### Calculated elastic constant C13, elastic constant C11 and shear modulus for crystals that contain carbon

Calculated quantities: elastic constant C13, elastic constant C11 and shear modulus. Set: 15 crystals that contain carbon. Method: PBEsol. Program: unnamed code.

```
crystal   structure  C13 (GPa)  C11 (GPa)  shear modulus (GPa)
Nb2W2CN3       P3m1        183     640.59               245.05
TiMo2CN2      P-6m2        147     635.62               238.29
TaNb3C4        R-3m        206     607.08               221.14
Ti3C2N        P-3m1        142     552.04               209.54
NbAlC2         R-3m        132     518.73               139.33
Ta5NbC3        P31m        148     484.07               143.67
HfAlCN          R3m         96     474.74               109.88
TiRuWC        P-6m2        174     460.93               110.29
Si7SnC8        P3m1         60     447.24               162.36
TaNbRuC       P-6m2        172     423.75                98.59
WGeC2           R3m        108     366.88                91.40
SiC           I-4m2        186     317.42                42.58
ZrSiC2       P6_3mc        125     275.32                44.41
GePbC2         P3m1         53     252.68                88.05
Si14SnC       P-42m         67     157.38                57.18
```

The data show a tendency for a higher elastic constant C11 to go with a higher shear modulus. NbAlC2 and Si7SnC8 deviate from this tendency. NbAlC2 has the higher elastic constant C11 of the two (518.73 GPa against 447.24 GPa), yet its shear modulus is lower than that of Si7SnC8 (139.33 GPa against 162.36 GPa). The comparison of SiC with GePbC2 gives a further deviation. Although the elastic constant C11 of SiC is higher (317.42 GPa against 252.68 GPa), the shear modulus of SiC is lower (42.58 GPa against 88.05 GPa).